## Calculated values of formation energies for crystals that contain cobalt

For 19 crystals that contain cobalt, the following table gives the formation energies. These values come from calculations with PBEsol, carried out in Quantum ESPRESSO 7.5. Mean atomic mass is included for comparison, but it comes from the formula and not from the calculations.

| crystal | structure | formation energy (eV/atom) | mean atomic mass (u) |
|---|---|---|---|
| FeCo2Pd5 | Pm | 0.002 | 88.2 |
| Co3Ru2Si10 | I4/mmm | -0.466 | 44.0 |
| TiCo3 | Cu3Au type | -0.259 | 56.2 |
| Co2NiPt | Amm2 | -0.070 | 92.9 |
| MnCoPd | I4mm | 0.110 | 73.4 |
| Fe7CoB4 | Cmm2 | -0.368 | 41.1 |
| CoNiSi | P6_3/mmc | -0.499 | 48.6 |
| CoAu3 | Cu3Au type | 0.258 | 162.5 |
| CaZrCo2O6 | P4/mmm | -1.940 | 34.5 |
| Co2AgIr | Pmmm | 0.288 | 104.5 |
| AlCoNi | I4mm | -0.275 | 48.2 |
| CoO | rock salt | -0.529 | 37.5 |
| CoNi2Si6 | Immm | -0.517 | 38.3 |
| Co3Ni | Imm2 | -0.004 | 58.9 |
| Co2SiGe | P2_1/m | -0.418 | 54.6 |
| Fe2CoRh | Heusler | 0.007 | 68.4 |
| ZnCoSeO | P3m1 | -0.384 | 54.8 |
| V2FeCo5N2 | Fmmm | -0.227 | 48.0 |
| TiCo2Mo | Cmmm | -0.117 | 65.4 |

On the whole, the formation energy and the mean atomic mass rise together: where the formation energy is higher, the mean atomic mass is mostly higher too, with some exceptions. A counterexample is provided by Fe7CoB4, whose formation energy of -0.368 eV/atom is higher than the -0.499 eV/atom of CoNiSi, while its mean atomic mass (41.1 u) is nevertheless lower than the 48.6 u of CoNiSi.

The two ends of the table in formation energy are Co2AgIr, with 0.288 eV/atom, and CaZrCo2O6, with -1.940 eV/atom, the former having the highest formation energy and the latter the lowest formation energy. Averaged over the 3 crystals that contain oxygen, the formation energy comes to -0.951 eV/atom. The remaining crystals give a mean of -0.160 eV/atom.

These calculations cannot tell us whether each of the crystals can be made, and some of them have so far existed only on paper.